We calculate band gaps for 6 crystals that contain yttrium with PBEsol, using Quantum ESPRESSO 7.5, and list them below. Structure relaxation precedes these calculations and uses PBE. Mean atomic masses come from the chemical formulas, not from the calculations.

```
crystal	band gap (eV)	mean atomic mass (u)
YSc6GaN8 (Pmm2)	0.153	34
YAlN2 (Ima2)	1.408	36
YSc2N3 (Cmcm)	0.000	37
Y2MgSnS6 (P-6m2)	0.000	51
YAlCo3Si (P6/mmm)	0.000	53
Y2Te2Se (P-6m2)	0.566	102
```

No clear trend links mean atomic mass to band gap in this table.